## Table of point defects in crystals that contain nitrogen with maximum atomic spin moment and change in volume per atom

Below are 9 point defects in crystals that contain nitrogen with their maximum atomic spin moment and change in volume per atom. All values are calculated: PBEsol, run in GPAW.

| crystal | crystal structure | defect | max. spin moment of an atom (μB) | change in volume (%) |
|---|---|---|---|---|
| Si2GeN4 | P2_1/m | V-doped, cell of 28 atoms | 0.875 | 1.86 |
| Si3Ge3N8 | Pm | 6.25% C | 0.231 | 1.38 |
| AlN | zinc blende | Cd-doped, cell of 32 atoms | 0.059 | 2.59 |
| Fe3N | P6_322 | S-doped, cell of 24 atoms | 2.029 | 4.20 |
| Ge3N4 | P6_3/m | Au-doped, cell of 42 atoms | 0.230 | -0.09 |
| Si3N4 | P31c | Sb-doped, cell of 28 atoms | 0.202 | 4.54 |
| AlBN2 | P3m1 | Si-doped, cell of 36 atoms | 0.112 | 2.42 |
| Si5GeN8 | Pm | 6.25% C | 0.225 | 1.29 |
| SiGeN2O | Cc | H-doped, cell of 30 atoms | 0.186 | 1.62 |

I find no clear relation between the maximum atomic spin moment and the change in volume per atom in this table. The maximum atomic spin moment is largest for S-doped Fe3N, with 2.029 μB, and smallest for Cd-doped AlN, with 0.059 μB.